## Computed band gaps, crystals of three elements

GPAW 26.7.0 was used with HSE06@PBE to calculate the band gaps of the 13 crystals of three elements tabulated below. Geometry relaxation was done separately with LDA, and the resulting structures were used as they stood. The column giving mean atomic mass is obtained from each formula and is not an outcome of the calculations.

| crystal | structure | band gap (eV) | mean atomic mass (u) |
|---|---|---|---|
| Si3GeO8 | R3m | 6.76 | 23.7 |
| Si3Ge3N8 | Imm2 | 3.52 | 29.6 |
| ZrSiO4 | I4_1md | 5.09 | 30.6 |
| Ge2SiN4 | Pm | 4.68 | 32.8 |
| CsNa5S6 | Amm2 | 1.84 | 36.7 |
| Al2CdS4 | spinel | 3.52 | 42.1 |
| Zr3HfO8 | Pmm2 | 6.15 | 48.3 |
| NaLaO2 | R-3m | 5.72 | 48.5 |
| KGe3P3 | Pmc2_1 | 1.63 | 50.0 |
| GaAlSb2 | Ima2 | 1.10 | 85.1 |
| AlGa3Sb4 | Pmm2 | 1.04 | 90.4 |
| GaTlSe2 | I4/mcm | 0.63 | 108.0 |
| Cd4Te3Se | P-43m | 1.42 | 113.9 |

Si3GeO8 has the largest band gap of all entries, at 6.76 eV. At the other end is GaTlSe2, with 0.63 eV. There is a broad tendency for a larger band gap to go with a lower mean atomic mass. Zr3HfO8 and Si3Ge3N8 go against this tendency. The band gap of Zr3HfO8 is larger (6.15 eV compared with 3.52 eV), but its mean atomic mass, at 48.3 u, is higher than the 29.6 u of Si3Ge3N8. The same holds for NaLaO2 compared with CsNa5S6: although the band gap of NaLaO2 (5.72 eV) is larger than that of CsNa5S6 (1.84 eV), the mean atomic mass of NaLaO2 is higher, at 48.5 u against 36.7 u. The mean band gap is 5.93 eV for the 4 crystals that contain oxygen and 2.15 eV for those that do not.